Calculated substitution energy and distance to the site's neighbours for point defects in crystals that contain gallium

The table below lists the substitution energy and distance to the site's neighbours of 13 point defects in crystals that contain gallium, which I calculated with PBEsol in VASP.

```
crystal      crystal structure                      defect  substitution energy (eV)  mean distance to neighbours (Å)
Ga2SbAs                    R3m  Al-doped, cell of 28 atoms                    -0.156                           2.5577
Al2Ga2InAs5                R3m  Sn-doped, cell of 30 atoms                     1.256                           2.6243
V6GaSi                    Pm-3  Ge-doped, cell of 32 atoms                    -0.747                           2.6269
Al2GaSb3                  P3m1  Si-doped, cell of 24 atoms                     0.881                           2.4429
YZnGaO4                    R3m  Ag-doped, cell of 28 atoms                     3.357                           2.1997
ZnAlGaS4                   I-4  Bi-doped, cell of 35 atoms                     3.154                           2.7374
GaIn5N6                   P31m  Sn-doped, cell of 36 atoms                     0.284                           2.1127
GaInAsP                    R3m  Zn-doped, cell of 28 atoms                     0.421                           2.4258
ZnGa2O4                 spinel  In-doped, cell of 28 atoms                     1.519                           2.0828
AlGaInN3                  P3m1  Cd-doped, cell of 36 atoms                     1.748                           2.1788
AlGaIn2As4                 R3m  Si-doped, cell of 32 atoms                     1.135                           2.4497
AlGa2AsP2                 P3m1  Ge-doped, cell of 24 atoms                     1.630                           2.4322
GaAlAs2                    R3m  Sn-doped, cell of 28 atoms                     1.768                           2.6437
```

I see no clear relation between substitution energy and distance to the site's neighbours in this table. Mean substitution energy: 2.677 eV for the 3 crystals that contain zinc, 0.822 eV for the others.